### Calculated c-axis product of resistivity and mean free path, basal-plane Drude plasma energy and lattice parameter a for crystals of space group P-4m2 that contain carbon

The c-axis product of resistivity and mean free path, basal-plane Drude plasma energy and lattice parameter a of 7 crystals of space group P-4m2 that contain carbon were computed at the r2SCAN level with the unnamed code. The table below collects the results.

```
crystal,c-axis product of resistivity and mean free path (×10⁻¹⁶ Ω m²),basal-plane Drude plasma energy (eV),a (Å)
MoSiC2,9.12,5.6,3.1464
VWC2,9.47,4.9,3.2491
WSiC2,8.67,5.9,3.1461
TiWC2,17.33,5.3,3.3065
NbSiC2,12.90,4.9,3.2073
WGeC2,11.36,6.2,3.2554
TaSiC2,15.05,5.0,3.2207
```

TiWC2 had the largest lattice parameter a in the table (3.3065 Å), and WSiC2 had the smallest lattice parameter a (3.1461 Å). Crystals with a larger c-axis product of resistivity and mean free path mostly had a larger lattice parameter a as well. NbSiC2 and VWC2 did not follow this tendency. NbSiC2 had the larger c-axis product of resistivity and mean free path of the two (12.90 ×10⁻¹⁶ Ω m² against 9.47 ×10⁻¹⁶ Ω m²), but its lattice parameter a of 3.2073 Å was smaller than the 3.2491 Å of VWC2. A further case was recorded for TaSiC2 and WGeC2: although the c-axis product of resistivity and mean free path of TaSiC2 (15.05 ×10⁻¹⁶ Ω m²) was larger than that of WGeC2 (11.36 ×10⁻¹⁶ Ω m²), the lattice parameter a of TaSiC2 (3.2207 Å) was smaller than that of WGeC2 (3.2554 Å). The 4 crystals that contain silicon had a mean lattice parameter a of 3.1801 Å, the others one of 3.2703 Å.